# Band gaps in a set of crystals of space group P3m1

For 7 crystals of space group P3m1, the band gaps were calculated with HSE06 using VASP 6.6.1, and the results are collected in the table below. Note on method: the structures were relaxed with r2SCAN ahead of, and independently of, the calculations reported here. Unlike the other columns, the mean atomic mass is taken from the formula rather than from the calculations.

<table>
<tr><th>crystal</th><th>band gap (eV)</th><th>mean atomic mass (u)</th></tr>
<tr><td>Si7C9</td><td>0.00</td><td>19</td></tr>
<tr><td>Al3CoNi</td><td>0.00</td><td>40</td></tr>
<tr><td>Al3In3As2N4</td><td>0.00</td><td>53</td></tr>
<tr><td>Ga6SbAs5</td><td>0.51</td><td>76</td></tr>
<tr><td>GaSb3N4</td><td>0.84</td><td>61</td></tr>
<tr><td>MgCdTeS</td><td>1.46</td><td>74</td></tr>
<tr><td>Mg2TeSe</td><td>2.63</td><td>64</td></tr>
</table>

Taken as a whole, the table suggests that a larger band gap usually accompanies a higher mean atomic mass. An exception is Ga6SbAs5 compared with Mg2TeSe: although the mean atomic mass of Ga6SbAs5 is higher (76 u against 64 u), its band gap is smaller (0.51 eV against 2.63 eV).